# Computed values of extinction coefficient at 193 nm and reflectance at 589 nm for crystals that contain oxygen

Calculated values of extinction coefficient at 193 nm and reflectance at 589 nm are given below for 12 crystals that contain oxygen. All were obtained with r2SCAN (shifted to the DD-r2SCANH gap) using VASP 6.6.1.

| crystal | structure | extinction coefficient at 193 nm | reflectance at 589 nm (%) |
|---|---|---|---|
| Bi2TeO6 | Cmce | 0.871 | 15 |
| MgSiO3 | Cmcm | 0.000 | 6 |
| Sr2ZrTiO6 | P4/mmm | 1.013 | 12 |
| SrBi2O6 | P-31m | 0.518 | 11 |
| Ca2ZrTiO6 | P4/mmm | 1.221 | 12 |
| SiPb6O8 | F-43m | 1.817 | 13 |
| ZrSnPb2O6 | P4/mmm | 1.480 | 16 |
| SiGe6O8 | F-43m | 0.878 | 11 |
| Ba2ZrTiO6 | P4/mmm | 0.699 | 14 |
| HfSnPb2O6 | P4/mmm | 1.570 | 16 |
| ZrTiPb2O6 | P4/mmm | 1.872 | 19 |
| SiSn6O8 | F-43m | 1.705 | 15 |

The reflectance at 589 nm ranges from 6 % for MgSiO3 to 19 % for ZrTiPb2O6. Crystals with a higher reflectance at 589 nm tend to have a higher extinction coefficient at 193 nm as well. An exception is formed by Bi2TeO6 and Ca2ZrTiO6: the reflectance at 589 nm of Bi2TeO6 (15 %) is higher than that of Ca2ZrTiO6 (12 %), yet its extinction coefficient at 193 nm (0.871) is lower than that of Ca2ZrTiO6 (1.221). The series SiGe6O8 11 %, SiSn6O8 15 %, SiPb6O8 13 % differs only in one element, taken successively further down its group. No steady trend in the reflectance at 589 nm is seen.